For 8 crystals with the Heusler structure we calculated the Fermi velocity, minimum optical phonon frequency, volume per atom and density of states near the Fermi level with r2SCAN, using the unnamed code. The results are collected in the table below.

```
crystal  mean Fermi velocity (×10⁵ m/s)  min. optical phonon at Γ (cm⁻¹)  volume per atom (Å³)  DOS within 0.2 eV of the Fermi level (states/eV per atom)
Ti2VPt                              2.8                              183                  15.2                                                        0.7
NaSrIn2                             9.0                               54                  29.8                                                        0.4
Zn2AgAu                            14.9                               97                  15.5                                                        0.2
AlRu2W                              2.5                              148                  14.1                                                        1.0
LiCo2Ge                             5.2                              242                  10.6                                                        0.4
MnAlFe2                             2.7                              158                  12.4                                                        0.9
LaTiPt2                             3.6                               33                  20.5                                                        1.0
TiNi2Pt                             2.8                              141                  12.8                                                        0.7
```

The table shows an inverse tendency between minimum optical phonon frequency and volume per atom. A higher minimum optical phonon frequency mostly comes with a smaller volume per atom. A counterexample: Ti2VPt (minimum optical phonon frequency 183 cm⁻¹, volume per atom 15.2 Å³) and TiNi2Pt (minimum optical phonon frequency 141 cm⁻¹, volume per atom 12.8 Å³). The minimum optical phonon frequency of Ti2VPt is higher, yet its volume per atom is larger. Of the crystals listed, NaSrIn2 has the largest volume per atom (29.8 Å³) and LiCo2Ge has the smallest volume per atom (10.6 Å³).